My calculations with r2SCAN in the unnamed plane-wave code gave the surface energy and mean nearest-neighbour distance of the 9 films with (001) faces shown in the table.

```
crystal       crystal structure    film  surface energy (J/m²)  mean nearest-neighbour distance (Å)
NbB(001)                   Cmcm   7.9 Å                   3.33                                 2.06
ZrTi2N3(001)               Immm   9.3 Å                   3.00                                 2.10
YSc2N3(001)                Cmcm   4.7 Å                   1.11                                 2.14
Cu(001)                     fcc   8.9 Å                   1.75                                 2.49
GaPt(001)                 P2_13   5.0 Å                   1.12                                 2.50
SrSi2(001)               P4_332   4.9 Å                   0.90                                 2.61
InAuSn(001)                C2/m  17.4 Å                   0.38                                 2.82
YbTe(001)             rock salt   9.3 Å                   0.43                                 3.09
La(001)                     fcc  10.3 Å                   0.76                                 3.63
```

Crystals with a higher surface energy mostly have a smaller mean nearest-neighbour distance, though this is a tendency and not a strict rule. For La(001) and InAuSn(001), the relation is reversed. The surface energy of La(001) is higher (0.76 J/m² against 0.38 J/m²), but its mean nearest-neighbour distance is larger (3.63 Å against 2.82 Å). Of all the crystals in the table, La(001) has the largest mean nearest-neighbour distance (3.63 Å) and NbB(001) the smallest (2.06 Å).